# Computed gap between filled and empty levels, substitution energy and distance to the site's neighbours for point defects in crystals that contain caesium

The table below lists the gap between filled and empty levels, substitution energy and distance to the site's neighbours of 9 point defects in crystals that contain caesium, calculated with r2SCAN in VASP.

| crystal | crystal structure | defect | gap between filled and empty levels (eV) | substitution energy (eV) | mean distance to neighbours (Å) |
|---|---|---|---|---|---|
| CsF | rock salt | Ba-doped, cell of 32 atoms | 0.0 | 0.3 | 2.62 |
| Cs3TaO8 | I-42m | N-doped, cell of 24 atoms | 2.2 | 2.6 | 1.38 |
| CsO | Immm | Cl-doped, cell of 32 atoms | 0.0 | −0.4 | 3.14 |
| Cs2LiYCl6 | Fm-3m | Tl-doped, cell of 40 atoms | 5.5 | 2.5 | 3.65 |
| CsAl3 | I-4m2 | Cd-doped, cell of 24 atoms | 0.0 | 0.1 | 2.72 |
| Cs2AgBiBr6 | Fm-3m | Te-doped, cell of 30 atoms | 0.0 | 2.5 | 2.87 |
| CsCl | rock salt | Ba-doped, cell of 32 atoms | 0.0 | 0.8 | 3.14 |
| CsCdBr3 | P6_3/mmc | In-doped, cell of 30 atoms | 0.5 | 1.0 | 2.90 |
| Cs2NaLaCl6 | Fm-3m | Ca-doped, cell of 40 atoms | 0.0 | 0.6 | 2.69 |

The largest distance to the site's neighbours in the table belongs to Tl-doped Cs2LiYCl6 (3.65 Å), the smallest to N-doped Cs3TaO8 (1.38 Å). The distance to the site's neighbours and the gap between filled and empty levels show no clear relation in this table. Of the crystals in the table, 3 contain chlorine. Their mean distance to the site's neighbours is 3.16 Å, against 2.60 Å for the others. The defect energies are for neutral defects, with atoms exchanged against the pure elements.